For 10 films with (10-10) faces we list here the density of states near the Fermi level and work function, which were obtained from calculations with optB88-vdW, carried out in CP2K. All structures had first been relaxed with PBEsol, and the present calculations were carried out on these relaxed structures.

\begin{tabular}{lrrrr}
\hline
crystal & crystal structure & film & DOS within 0.2 eV of the Fermi level (states/eV per atom) & work function (eV) \\
\hline
TiSe(10-10) & NiAs type & 11.6 Å & 0.954 & 4.144 \\
HfRe2(10-10) & P6\_3/mmc & 13.6 Å & 0.764 & 4.305 \\
ZrTaN2(10-10) & P-3m1 & 7.8 Å & 0.511 & 4.208 \\
In(10-10) & P6\_3/mmc & 8.6 Å & 0.494 & 4.059 \\
ZrHf2C3(10-10) & P-3m1 & 11.3 Å & 0.481 & 4.141 \\
Zr2NbN3(10-10) & P-3m1 & 11.0 Å & 0.455 & 4.030 \\
Zr2HfN3(10-10) & P-3m1 & 11.1 Å & 0.373 & 4.030 \\
Zr3CN2(10-10) & P-3m1 & 11.3 Å & 0.324 & 3.793 \\
ZrTa2C3(10-10) & P-3m1 & 11.0 Å & 0.286 & 4.757 \\
LiC6(10-10) & P6/mmm & 14.9 Å & 0.254 & 5.821 \\
\hline
\end{tabular}

Among these crystals the density of states near the Fermi level is highest for TiSe(10-10), at 0.954 states/eV per atom, and lowest for LiC6(10-10), at 0.254 states/eV per atom. If one sets the work function against the density of states near the Fermi level, no consistent pattern emerges for these crystals. Among the 4 crystals that contain carbon, the density of states near the Fermi level is 0.336 states/eV per atom on average, while the remaining crystals give a mean of 0.592 states/eV per atom.